Band gaps for crystals that contain osmium: calculated values

Here we have 11 crystals that contain osmium. Their band gaps were computed with r2SCAN, using Quantum ESPRESSO 7.5. The geometries come from an earlier relaxation with PBEsol. The mean atomic mass column is not a result of the calculations but follows from the formula.

```
crystal	structure	mean atomic mass (u)	band gap (eV)
Ba2OsH6	Fm-3m	52.3	2.3
OsSi	CsCl type	109.2	0.0
Sr2OsH6	Fm-3m	41.3	2.8
Li2TaOsO6	R3	48.1	0.5
OsB2	P6_3/mmc	70.6	0.0
Ba2CaOsO6	Fm-3m	60.1	0.0
OsSi	NiAs type	109.2	0.0
OsSi	P2_13	109.2	0.6
Mg2OsH6	Fm-3m	27.2	3.8
Ca2OsH6	Fm-3m	30.7	3.1
OsSi	P6_3/mmc	109.2	0.0
```

As a rule, crystals with a higher mean atomic mass here have a smaller band gap, though not every pair follows it. Look at OsSi (P2_13) and Ba2CaOsO6 to see that the rule is not strict: OsSi (P2_13) has a higher mean atomic mass (109.2 u against 60.1 u), but a larger band gap (0.6 eV against 0.0 eV). Averaged over the 4 crystals that contain hydrogen, the band gap is 3.0 eV, compared with 0.2 eV for the rest.